### A table of band gap on the k-point mesh and net spin moment per atom for crystals of four elements

Using PBE+U in VASP, we calculated the band gap on the k-point mesh and net spin moment per atom of 10 crystals of four elements, and the results are listed below. Gaps under 0.1 eV are given as zero. The column for mean atomic mass is taken from the formula of each crystal, not from the calculations.

<table>
<tr><th>crystal</th><th>structure</th><th>mean atomic mass (u)</th><th>gap on the k-point mesh (eV)</th><th>net moment per atom (μB)</th></tr>
<tr><td>V2Mn2Co2O9</td><td>P-3c1</td><td>31.6</td><td>0.8</td><td>1.07</td></tr>
<tr><td>K2Fe2Si2O7</td><td>P-31m</td><td>27.5</td><td>0.2</td><td>0.61</td></tr>
<tr><td>InCoAg2F7</td><td>Imma</td><td>47.5</td><td>1.1</td><td>0.27</td></tr>
<tr><td>K2Ni3PdO6</td><td>C2/m</td><td>38.1</td><td>1.6</td><td>0.17</td></tr>
<tr><td>KCoAgO2</td><td>P-1</td><td>47.6</td><td>0.0</td><td>0.10</td></tr>
<tr><td>SrV2Co2O8</td><td>R-3</td><td>33.5</td><td>2.4</td><td>0.00</td></tr>
<tr><td>KCdNiF6</td><td>Imma</td><td>36.0</td><td>2.0</td><td>0.00</td></tr>
<tr><td>MnFeGeO4</td><td>Imma</td><td>35.3</td><td>1.0</td><td>0.00</td></tr>
<tr><td>RbMgMnF6</td><td>Imma</td><td>31.0</td><td>2.0</td><td>0.00</td></tr>
<tr><td>Rb2ZnNi2O4</td><td>C2/c</td><td>46.4</td><td>1.7</td><td>0.00</td></tr>
</table>

Crystals with a larger net spin moment per atom tend to have a smaller band gap on the k-point mesh, though there are exceptions. Exceptions exist. Take V2Mn2Co2O9: its net spin moment per atom, 1.07 μB, is larger than that of KCoAgO2, 0.10 μB. Yet its band gap on the k-point mesh, 0.8 eV, is larger than that of KCoAgO2, 0.0 eV. The same happens with K2Ni3PdO6 and MnFeGeO4: K2Ni3PdO6 has a larger net spin moment per atom than MnFeGeO4 (0.17 μB vs. 0.00 μB) but a larger band gap on the k-point mesh (1.6 eV vs. 1.0 eV).